The Young's modulus, volume per atom and bulk modulus given here for 14 crystals that contain tungsten were obtained by calculation, with PET-OMAD-S as the method and UPET as the code.

```
crystal     structure  Young's modulus (GPa)  volume per atom (Å³)  bulk modulus (GPa)
WB2            P6/mmm                  380.4                   8.7              306.64
Li2TiWO6           R3                  172.4                   9.9              117.08
WN          NiAs type                  551.6                  10.0              377.48
Ta2WC3           C2/m                  392.3                  10.7              326.91
NbW3O8           P2/m                  325.3                  11.1              274.07
Ca2ZnWO6        Fm-3m                  136.5                  12.0              152.51
WMo2Si6          C222                  331.0                  13.2              206.19
WMoO6          P2_1/m                  204.2                  13.9              142.11
Pt3W2Ge            Cm                  244.9                  15.0              269.95
Hf3WSi5Ge3         P2                  240.5                  15.7              144.63
TaPt2W5         P-4m2                  253.6                  15.7              286.11
TaWMo3As5        P3m1                  241.8                  16.0              187.60
ZrTiTa2W2        Pmna                  169.0                  17.6              184.23
Hf6W6BiSb3         R3                  195.8                  18.5              172.04
```

Across the table, crystals with a higher Young's modulus mostly have a higher bulk modulus as well, although the link is not strict. A counterexample appears with WMoO6 and ZrTiTa2W2: with 204.2 GPa against 169.0 GPa, WMoO6 has the higher Young's modulus, and still its bulk modulus is lower, at 142.11 GPa compared with 184.23 GPa. Among all entries, WN shows the highest Young's modulus and Ca2ZnWO6 the lowest Young's modulus, with values of 551.6 GPa and 136.5 GPa respectively. A similar Young's modulus, 244.9 GPa for Pt3W2Ge and 240.5 GPa for Hf3WSi5Ge3, does not lead to a similar bulk modulus here: the values are 269.95 GPa and 144.63 GPa. Whether every crystal listed here can actually be made is not something these calculations reveal, and some are known only as hypothetical structures.